# Band gap, Young's modulus, elastic constant C44 and transverse speed of sound of crystals that contain oxygen

The table below lists the band gap, Young's modulus, elastic constant C44 and transverse speed of sound of 10 crystals that contain oxygen, all calculated with PBE in the unnamed code. Whether every one of these crystals can be synthesised is not something these calculations answer, and a few are purely hypothetical.

| crystal | structure | band gap (eV) | Young's modulus (GPa) | C44 (GPa) | transverse speed of sound (km/s) |
|---|---|---|---|---|---|
| Eu3CoO4 | Pm-3m | 0.000 | 143.1 | 45.31 | 2.6 |
| AgNbO3 | Fd-3m | 0.910 | 131.1 | 58.38 | 3.0 |
| KSn2BiO6 | Fm-3m | 1.174 | 202.8 | 72.46 | 3.4 |
| SnO2 | I4_1/amd | 1.319 | 131.6 | 39.03 | 2.9 |
| ScAlBi2O6 | R3 | 1.856 | 138.3 | 48.63 | 2.7 |
| Sc2ZnO4 | spinel | 3.011 | 191.8 | 88.29 | 4.2 |
| BaNb2O6 | P-31m | 3.431 | 87.5 | 25.37 | 2.6 |
| Mg2HfSnO6 | R3 | 3.683 | 223.5 | 90.61 | 3.7 |
| LuSc2AlO6 | R3 | 4.403 | 211.8 | 83.15 | 3.8 |
| Al3GaO6 | R-3 | 4.519 | 277.2 | 79.32 | 5.1 |

At the top end of the elastic constant C44 range sits Mg2HfSnO6 with 90.61 GPa, and at the bottom end sits BaNb2O6 with 25.37 GPa. In most cases, the crystals with a higher elastic constant C44 also show a higher transverse speed of sound. Exceptions exist. Take Mg2HfSnO6: its elastic constant C44, 90.61 GPa, is higher than that of Al3GaO6, 79.32 GPa. Yet its transverse speed of sound, 3.7 km/s, is lower than that of Al3GaO6, 5.1 km/s.